### Calculated effective electron mass, band gap, density and mean nearest-neighbour distance of crystals that contain selenium

This table summarizes calculated values of effective electron mass, band gap, density and mean nearest-neighbour distance for 16 crystals that contain selenium. Each value comes from PBE, as implemented in VASP.

```
crystal      structure  electron mass (mₑ)  band gap (eV)  density (g/cm³)  mean nearest-neighbour distance (Å)
Na3PSe3          P2_13                 4.8          2.107            3.110                                 2.61
K4SeS4           P-43m                 1.5          1.396            2.132                                 2.77
Zr3HfSe8          Amm2                 0.6          0.389            6.204                                 2.69
LiYTeSe           P3m1                 0.6          1.026            4.800                                 2.90
NaLiNb2Se6          R3                 0.5          0.550            4.757                                 2.51
YTlSeO            Pmm2                 0.4          0.525            5.438                                 2.50
Ge5Te3SeS         I4mm                 0.4          0.300            5.531                                 2.67
GaTlTeSe          Amm2                 0.4          0.531            6.624                                 2.73
KTlAg6Se4           Cm                 0.2          0.387            6.739                                 2.77
Mg5Se2S3           R3m                 0.2          2.675            2.542                                 2.49
Mg8Te3Se2S3         Pm                 0.2          1.720            3.092                                 2.57
PbSe          P6_3/mmc                 0.2          1.185            6.459                                 3.01
Ge2BiSbSe5          Cm                 0.2          0.376            5.672                                 2.64
Mg2Zn4Se5S        P3m1                 0.1          1.472            4.235                                 2.48
Zn5Se3S2         I-4m2                 0.1          1.415            4.699                                 2.42
Zn2Cd3SeS4         R3m                 0.1          0.626            4.604                                 2.48
```

In terms of band gap, the table spans from Ge5Te3SeS, at 0.300 eV, up to Mg5Se2S3, at 2.675 eV. A larger band gap generally goes along with a lower density in this set. Among the departures from this tendency is GaTlTeSe. Its band gap of 0.531 eV exceeds the 0.300 eV of Ge5Te3SeS, whereas its density (6.624 g/cm³) is higher than the 5.531 g/cm³ found for Ge5Te3SeS. A similar band gap does not guarantee a similar density. For K4SeS4 and Zn5Se3S2, the band gaps are 1.396 eV and 1.415 eV, while the densities are 2.132 g/cm³ and 4.699 g/cm³.

A calculation of this type cannot tell us whether each crystal is possible to make. Some of those listed have only been described on paper.